Crystals of space group I-42m: density, band gap and mean nearest-neighbour distance

Using the unnamed code at the PBEsol level, we obtained the density, band gap and mean nearest-neighbour distance of 11 crystals of space group I-42m, as listed below. Some of these crystals exist only on paper, and calculations of this kind cannot tell whether all of them can be made.

```
crystal      density (g/cm³)  band gap (eV)  mean nearest-neighbour distance (Å)
Ga3InTe4               6.329           0.00                                 2.85
AlGaAg2S4              4.400           0.95                                 2.33
In4GeSb2S              5.404           0.00                                 2.68
Cu2AgAsSe4             5.847           0.00                                 2.40
In4Sn3Pb               7.839           0.00                                 3.01
MgCu2SnSe4             5.153           0.00                                 2.44
Ta3GeO8                9.380           0.00                                 1.97
Na4ZnHg3As4            6.477           0.00                                 2.80
GaIn3Te4               6.492           0.00                                 2.88
Ca2GaAgTe4             4.429           1.20                                 2.75
Th4AsP3Te4             8.678           0.00                                 3.01
```

Among the crystals listed, the highest density is found for Ta3GeO8, at 9.380 g/cm³, while AlGaAg2S4 has the lowest, at 4.400 g/cm³. Crystals with a larger band gap tend to have a lower density. Exceptions do occur. Ca2GaAgTe4 has a larger band gap than AlGaAg2S4 (1.20 eV against 0.95 eV), yet its density is higher (4.429 g/cm³ against 4.400 g/cm³). For the 3 entries that contain silver, the mean density is 4.892 g/cm³, against 6.969 g/cm³ for the others.